## Worked example: electron affinity and band gap of sheets that contain arsenic

For this exercise we calculated the electron affinity and band gap of 12 sheets that contain arsenic with r2SCAN+D3(BJ), using VASP 6.6.1, and collected the results in the table.

| crystal | form | electron affinity (eV) | band gap (eV) |
|---|---|---|---|
| As2O3 | 2 layers | 2.033 | 4.190 |
| SbAsO4 | 2 layers | 2.776 | 3.942 |
| As2S3 | single layer | 3.568 | 2.570 |
| SbAsI6 | single layer | 3.943 | 2.285 |
| GeAsSe | 3 layers | 3.830 | 2.025 |
| B2AsN | single layer | 3.861 | 1.539 |
| GeAs | 2 layers | 3.844 | 1.234 |
| BAs | single layer | 4.103 | 0.982 |
| As2Se3 | single layer | 4.339 | 0.879 |
| As2Te3 | single layer | 4.136 | 0.680 |
| TiZnAs2S8 | 2 layers | 5.540 | 0.625 |
| AsPTe3 | 2 layers | 4.114 | 0.465 |

No crystal in the table exceeds As2O3 in band gap (4.190 eV), and none falls below AsPTe3 (0.465 eV). Compare the electron affinity with the band gap: where the first is larger, the second is usually smaller.

A counterexample is found in SbAsI6 and GeAs: 3.943 eV against 3.844 eV in electron affinity, so SbAsI6 has the larger electron affinity, but 2.285 eV against 1.234 eV in band gap, so its band gap is larger. Compare also As2Se3 with AsPTe3. With 4.339 eV against 4.114 eV, As2Se3 has the larger electron affinity, while its band gap is larger: 0.879 eV for As2Se3 and 0.465 eV for AsPTe3.